For 10 crystals that contain lead, the table gives the effective hole mass, effective electron mass and density. The values come from calculations with LAK, carried out in VASP.

```
crystal       structure  hole mass (mₑ)  electron mass (mₑ)  density (g/cm³)
Cs4CaPb3Br12      Im-3m             0.3                 0.3             4.33
SnPbSb2Cl2O4       Amm2             1.4                 0.4             5.98
Sr2TiPbO6         Fm-3m             1.2                 0.4             6.32
PbSbAsO6           P312             0.7                 0.4             6.59
MoPbO4           I4_1/a             1.5                 1.1             6.67
Sr2SnPbO6         Fm-3m             1.1                 0.1             6.82
WMoPb2O8            I-4             1.5                 1.2             7.43
WPb2O5             C2/m             2.0                 1.1             7.80
TiSnPb2O6          Imm2             0.7                 1.4             8.39
HfTiPb2O6          Imm2             0.6                 1.1             8.99
```

Where the density is higher, the effective electron mass is usually larger too. One exception is Sr2SnPbO6. Its density of 6.82 g/cm³ exceeds the 5.98 g/cm³ of SnPbSb2Cl2O4, but its effective electron mass (0.1 mₑ) is smaller than that of SnPbSb2Cl2O4 (0.4 mₑ). Among these crystals, HfTiPb2O6 reaches the highest density. The crystal with the lowest density is Cs4CaPb3Br12.